The following 12 point defects in crystals that contain silicon were calculated with PBEsol in the unnamed code, and the table gives their distance to the site's neighbours, substitution energy and density of states near the Fermi level.

```
crystal,crystal structure,defect,mean distance to neighbours (Å),substitution energy (eV),DOS within 0.4 eV of the Fermi level (states/eV per atom)
Si3Ge3SnC,Pmm2,"B-doped, cell of 32 atoms",2.0793,-1.0,0.15
TaSi4C5,P3m1,"Sb-doped, cell of 40 atoms",2.1503,3.0,0.21
Si5Ge6Pb,P3m1,"Bi-doped, cell of 36 atoms",2.8586,1.0,0.28
BaPtSi3,I4mm,"Pd-doped, cell of 25 atoms",2.4823,0.6,0.32
WSi2,I4/mmm,"Ru-doped, cell of 27 atoms",2.6168,3.1,0.35
NiSi2,fluorite,"Pb-doped, cell of 48 atoms",2.7021,6.2,0.37
VSiC2,P3m1,"Bi-doped, cell of 48 atoms",2.3100,3.7,0.38
CoSi2,fluorite,"Ti-doped, cell of 24 atoms",2.3427,0.0,0.40
TiSi2,P6_222,"Zr-doped, cell of 27 atoms",2.7264,0.3,0.42
Ni3Si,Cu3Au type,"Pd-doped, cell of 32 atoms",2.5117,0.4,0.63
Sc5Si3,P6_3/mcm,"Hf-doped, cell of 48 atoms",2.8055,0.2,0.71
UOs2Si2,I4/mmm,"As-doped, cell of 40 atoms",2.4287,0.8,1.23
```

At the upper end of the substitution energy range is Pb-doped NiSi2 with 6.2 eV. At the lower end is B-doped Si3Ge3SnC with -1.0 eV. Sorting the crystals by substitution energy gives no systematic ordering of the density of states near the Fermi level. The defects are neutral. Their energies refer to atoms exchanged with the pure elements.